Calculated maximum shift of a host atom, density of states near the Fermi level, defect formation energy and outward shift of the neighbours for aluminium vacancies

The table below lists 13 aluminium vacancies with their maximum shift of a host atom, density of states near the Fermi level, defect formation energy and outward shift of the neighbours, all calculated with PBEsol in the unnamed code.

```
crystal   crystal structure                                                      defect  max. shift of a host atom (Å)  DOS within 0.4 eV of the Fermi level (states/eV per atom)  defect formation energy (eV)  mean outward shift of neighbours (Å)
BaAl2           cubic Laves                                Al vacancy, cell of 23 atoms                          0.179                                                      0.527                          1.17                                   0.1
Nb6AlGa                Pm-3                                Al vacancy, cell of 31 atoms                          0.020                                                      1.274                          4.02                                   0.0
Th2AlH4              I4/mcm                                Al vacancy, cell of 41 atoms                          0.085                                                      0.376                          1.86                                   0.0
ThAl3              P6_3/mmc                                Al vacancy, cell of 23 atoms                          0.052                                                      0.488                          1.04                                   0.0
ThCr4Al8             I4/mmm                 Al vacancy (12-fold site), cell of 25 atoms                          0.112                                                      0.833                          2.87                                   0.0
Ti3Al8W                Amm2   Al vacancy (next to 8 Al, 2 Ti and 2 W), cell of 35 atoms                          0.108                                                      0.516                          1.51                                   0.0
CrAl                 P4/nmm                                Al vacancy, cell of 31 atoms                          0.123                                                      0.702                          2.50                                   0.0
ZrAl3                I4/mmm                  Al vacancy (site 2 of 3), cell of 39 atoms                          0.107                                                      0.318                          2.46                                   0.0
TaAlCu                 Amm2  Al vacancy (next to 2 Al, 4 Cu and 6 Ta), cell of 35 atoms                          0.167                                                      0.688                          3.22                                   0.0
Al2Cu                  Cmcm        Al vacancy (next to 8 Al and 4 Cu), cell of 35 atoms                          0.204                                                      0.341                          0.53                                  -0.1
AlGa                     Pm        Al vacancy (next to 8 Al and 4 Ga), cell of 31 atoms                          0.144                                                      0.364                          0.48                                  -0.1
Al2CuAg                Pmmm                                Al vacancy, cell of 31 atoms                          0.230                                                      0.294                          0.30                                  -0.1
Al3Ni                  Cmmm        Al vacancy (next to 8 Al and 4 Ni), cell of 47 atoms                          1.496                                                      0.404                          0.38                                  -0.2
```

- Among these crystals, the Al vacancy in Nb6AlGa has the highest defect formation energy, at 4.02 eV, and the Al vacancy in Al2CuAg the lowest defect formation energy, at 0.30 eV.
- Crystals with a higher density of states near the Fermi level mostly have a higher defect formation energy as well, although this is a tendency rather than a strict rule.
- An exception appears with the Al vacancy in ThAl3 and the Al vacancy in ZrAl3. The defect formation energy of the Al vacancy in ThAl3 is lower (1.04 eV, against 2.46 eV for the Al vacancy in ZrAl3), even though the Al vacancy in ThAl3 has the higher density of states near the Fermi level (0.488 states/eV per atom, against 0.318 states/eV per atom).
- The Al vacancy in BaAl2 and the Al vacancy in Th2AlH4 form a further exception. The density of states near the Fermi level of the Al vacancy in BaAl2 is higher (0.527 states/eV per atom against 0.376 states/eV per atom for the Al vacancy in Th2AlH4), while the defect formation energy of the Al vacancy in BaAl2 is lower, with 1.17 eV against 1.86 eV.

We treat the defects as neutral, and we take the pure elements as the reservoir for atoms that are added or removed.